This table gives calculated values of the distance to the site's neighbours and maximum gap near the Fermi level for 7 point defects in crystals that contain tin. The calculations were carried out with PBE+D3(BJ) in VASP.

| crystal | crystal structure | defect | mean distance to neighbours (Å) | max. gap near the Fermi level (eV) |
|---|---|---|---|---|
| TiSnS4 | P-3m1 | Sc-doped, cell of 24 atoms | 2.55 | 0.3 |
| Sn2Se3S | P3m1 | N-doped, cell of 24 atoms | 2.22 | 0.3 |
| Sn4Se3S5 | P3m1 | Al-doped, cell of 36 atoms | 2.47 | 0.4 |
| Sn4Se5S3 | Cm | Cl-doped, cell of 24 atoms | 2.79 | 0.4 |
| SnS2 | Fd-3m | 25% Al | 2.43 | 0.8 |
| HfSnS4 | P3m1 | Se-doped, cell of 24 atoms | 2.68 | 1.0 |
| SnO | Pmn2_1 | 25% F, −0.5% biaxial strain in the (010) plane | 2.42 | 1.1 |

Sorting the crystals by distance to the site's neighbours reveals no consistent pattern in their maximum gap near the Fermi level. The 3 crystals that contain selenium have a mean maximum gap near the Fermi level of 0.4 eV, compared with 0.8 eV for the others.